For 11 point defects in crystals that contain cadmium, the change in volume per atom and maximum gap near the Fermi level given below were calculated at the r2SCAN+D4 level using the unnamed plane-wave code.

```
crystal      crystal structure                                                               defect  change in volume (%)  max. gap near the Fermi level (eV)
CdHClO                  P6_3mc                                            F-doped, cell of 32 atoms                 3.074                                 2.8
Zn5CdTe3Se3               P3m1                                           Br-doped, cell of 36 atoms                 2.204                                 0.4
MgZnCd2S4                   Pm                                                             12.5% Cl                 1.940                                 1.8
Zn3CdTe4                    Pm                                                             16.7% Al                 1.552                                 1.3
Cd2TeSe                    R3m  I-doped, −1.2% biaxial strain in the (0001) plane, cell of 28 atoms                 1.144                                 0.8
Zn3Cd2Se4S                 R3m                                           In-doped, cell of 40 atoms                 0.956                                 1.1
ZnCdSi2P4                  I-4                                           Ga-doped, cell of 40 atoms                −0.026                                 1.7
CdCuAgSiTe4                I-4                                           Au-doped, cell of 40 atoms                −0.947                                 0.6
CdP2                    Pna2_1                                           Al-doped, cell of 24 atoms                −1.756                                 1.4
CdHgS2                     R3m                                           Li-doped, cell of 28 atoms                −2.111                                 0.9
CdCN2                     R-3m                                                             12.5% Ga                −2.767                                 2.1
```

For these crystals, maximum gap near the Fermi level and change in volume per atom vary largely independently of one another.